**Oxygen interstitials: calculated defect formation energy, maximum shift of a host atom and gap between filled and empty levels**

This table collects the defect formation energy, maximum shift of a host atom and gap between filled and empty levels of 9 oxygen interstitials. Each value was calculated in VASP 6.6.1 with PBEsol.

\begin{tabular}{lrrrrr}
\hline
crystal & crystal structure & defect & defect formation energy (eV) & max. shift of a host atom (Å) & gap between filled and empty levels (eV) \\
\hline
C & diamond & O interstitial, cell of 33 atoms & 7.552 & 0.40 & 3.75 \\
NaTi2BiO6 & P4mm & O interstitial, cell of 31 atoms & 0.664 & 0.55 & 2.28 \\
BaTiO3 & P4mm & O interstitial, −1\% biaxial strain in the (001) plane, cell of 31 atoms & 1.729 & 0.74 & 1.73 \\
MgZn2O3 & Cm & O interstitial, cell of 37 atoms & 1.355 & 0.78 & 1.54 \\
Mg3P2 & P-3m1 & O interstitial, cell of 31 atoms & -2.543 & 0.59 & 1.21 \\
CuH & wurtzite & O interstitial, cell of 49 atoms & -1.112 & 0.83 & 0.69 \\
PbTe & rock salt & O interstitial, cell of 33 atoms & -0.617 & 0.69 & 0.47 \\
Si & R-3m & O interstitial, −2\% biaxial strain in the (111) plane, cell of 33 atoms & -2.620 & 0.42 & 0.40 \\
ZnIn4CdO8 & F-43m & O interstitial, cell of 29 atoms & 1.447 & 0.72 & 0.26 \\
\hline
\end{tabular}

Knowing the gap between filled and empty levels of a crystal in this table gives no clear indication of its maximum shift of a host atom. Among these crystals, the O interstitial in CuH has the largest maximum shift of a host atom, at 0.83 Å, and the O interstitial in C the smallest, at 0.40 Å.

Defect energies here refer to neutral defects and to atoms exchanged with the pure elements.